Below are the minimum optical phonon frequency and volume per atom of 10 crystals that contain tin, all computed with r2SCAN using VASP.

```
crystal        structure  min. optical phonon at Γ (cm⁻¹)  volume per atom (Å³)
Si3Sn5             P-43m                               55                  29.1
SnSe           NiAs type                              -86                  27.7
Ge5Sn3             P-43m                               63                  27.2
Si3Ge2Sn            P3m1                               60                  23.2
GeSn2C              Pmm2                               80                  21.4
ZrTiPd2Sn2         P-4m2                              101                  20.6
Au2Sn             I4/mmm                               55                  20.1
TiPdSn      half-Heusler                              191                  19.6
Pd3Sn         Cu3Au type                              107                  16.1
Sn3N4              I-43d                               83                  14.9
```

The minimum optical phonon frequency ranges from -86 cm⁻¹ for SnSe to 191 cm⁻¹ for TiPdSn. Where the volume per atom is larger, the minimum optical phonon frequency is usually lower. One exception is Ge5Sn3 compared with Au2Sn: a larger volume per atom (27.2 Å³ against 20.1 Å³), but a higher minimum optical phonon frequency (63 cm⁻¹ against 55 cm⁻¹). SnSe (27.7 Å³) and Ge5Sn3 (27.2 Å³) hardly differ in volume per atom, but their minimum optical phonon frequency is -86 cm⁻¹ and 63 cm⁻¹. The 3 crystals that contain palladium have a mean minimum optical phonon frequency of 133 cm⁻¹, the others one of 44 cm⁻¹. In this table a negative frequency denotes an imaginary mode. Its presence means the structure is unstable as given.